# Crystals of space group P3m1 compared by minimum optical phonon frequency, mean nearest-neighbour distance and Young's modulus

For 7 crystals of space group P3m1, the minimum optical phonon frequency, mean nearest-neighbour distance and Young's modulus were calculated with CP2K 2026.2 at the PBE+D3(BJ) level and are given in the table.

```
crystal	min. optical phonon at Γ (cm⁻¹)	mean nearest-neighbour distance (Å)	Young's modulus (GPa)
ZnSiN2	160.1	1.781	234.57
Ge3C	49.7	2.156	135.84
Al2GaSb2As	45.4	2.563	76.65
GeSeS	152.0	2.490	60.66
ZnHgSe2	27.1	2.521	46.00
AlInBi2	18.8	2.800	45.62
Cd2TeSe	25.3	2.702	34.71
```

The largest mean nearest-neighbour distance in the table is that of AlInBi2, 2.800 Å, and the smallest is that of ZnSiN2, 1.781 Å. The mean nearest-neighbour distance and the minimum optical phonon frequency tend to change in opposite directions: crystals with a larger mean nearest-neighbour distance mostly have a lower minimum optical phonon frequency. Al2GaSb2As has a larger mean nearest-neighbour distance than ZnHgSe2 (2.563 Å against 2.521 Å), but its minimum optical phonon frequency is higher (45.4 cm⁻¹ against 27.1 cm⁻¹). The mean nearest-neighbour distance of GeSeS is 2.490 Å and that of ZnHgSe2 is 2.521 Å, almost equal. Their minimum optical phonon frequencies differ clearly, 152.0 cm⁻¹ against 27.1 cm⁻¹.